Notes on surface energy, mean nearest-neighbour distance, density of states near the Fermi level and work function of films with (10-11) faces

This table holds the surface energy, mean nearest-neighbour distance, density of states near the Fermi level and work function of 10 films with (10-11) faces, calculated with PBEsol in VASP 6.6.1.

```
crystal       crystal structure    film  surface energy (J/m²)  mean nearest-neighbour distance (Å)  DOS within 0.2 eV of the Fermi level (states/eV per atom)  work function (eV)
Ti2O3(10-11)               R-3c   8.3 Å                    1.8                               1.9043                                                        0.4                 3.6
Ti3O2(10-11)               R-3c   6.3 Å                    2.0                               1.9839                                                        0.7                 3.0
Mo2N(10-11)                R-3m   7.4 Å                    2.6                               2.0751                                                        0.7                 4.0
Ni(10-11)                   hcp   9.4 Å                    2.4                               2.4165                                                        2.0                 5.1
Ni2Pt(10-11)              P-3m1  10.7 Å                    2.4                               2.4280                                                        1.6                 5.2
CaSi2(10-11)               R-3m  19.4 Å                    1.0                               2.5892                                                        0.3                 3.9
LaCu2(10-11)             P6/mmm  13.2 Å                    1.1                               2.6227                                                        0.8                 3.2
Al4Cd(10-11)               R-3m  10.0 Å                    0.9                               2.7508                                                        0.4                 4.1
Ag(10-11)                  R-3m   4.9 Å                    1.0                               2.7977                                                        0.3                 4.6
SrIn2(10-11)           P6_3/mmc   7.6 Å                    0.9                               3.0927                                                        0.8                 3.5
```

Sorting by mean nearest-neighbour distance roughly reverses the order by surface energy, since larger mean nearest-neighbour distances tend to come with lower surface energies. One pair that does not fit is Ni(10-11) (mean nearest-neighbour distance 2.4165 Å, surface energy 2.4 J/m²) and Ti2O3(10-11) (mean nearest-neighbour distance 1.9043 Å, surface energy 1.8 J/m²). The mean nearest-neighbour distance of Ni(10-11) is larger, and still its surface energy is higher.